Calculations with LDA in CP2K 2026.2 gave gap between filled and empty levels and maximum atomic spin moment for 12 point defects in crystals that contain oxygen. The table collects the results. The crystal structures had been relaxed beforehand with PBEsol.

| crystal | crystal structure | defect | gap between filled and empty levels (eV) | max. spin moment of an atom (μB) |
|---|---|---|---|---|
| MgAl2O4 | R3m | Hg-doped, cell of 28 atoms | 0.00 | 0.27 |
| MgSe2O5 | Pbcn | In-doped, cell of 32 atoms | 0.26 | 0.28 |
| Sc3InO6 | R3 | Pb-doped, cell of 40 atoms | 0.17 | 0.38 |
| YSc3O6 | R3 | Ti-doped, cell of 40 atoms | 0.00 | 0.81 |
| FeBO3 | R-3c | B-on-Fe antisite, cell of 40 atoms | 0.79 | 4.02 |
| Na2H6SeSO10 | P1 | Na vacancy (site 1 of 2), cell of 39 atoms | 0.00 | 0.22 |
| MgMn4O6 | P-1 | F interstitial, cell of 34 atoms | 0.32 | 4.52 |
| MgTiB2O6 | R-3 | B vacancy, cell of 39 atoms | 0.00 | 0.63 |
| MgZnO2 | R-3m | Zn vacancy, cell of 51 atoms | 0.00 | 0.11 |
| NaSbO3 | R-3 | Sb vacancy, cell of 39 atoms | 0.18 | 0.75 |
| ScFeBi2O6 | R3 | Fe-on-Bi antisite (site 2 of 2), cell of 30 atoms | 0.54 | 4.11 |
| In2SiGeO7 | Cm | Al-doped, cell of 44 atoms | 0.27 | 0.41 |

The maximum atomic spin moment and the gap between filled and empty levels tend to rise together in this table. One exception is Ti-doped YSc3O6. Its maximum atomic spin moment of 0.81 μB exceeds the 0.28 μB of In-doped MgSe2O5. Its gap between filled and empty levels, 0.00 eV, is nevertheless smaller than the 0.26 eV of In-doped MgSe2O5.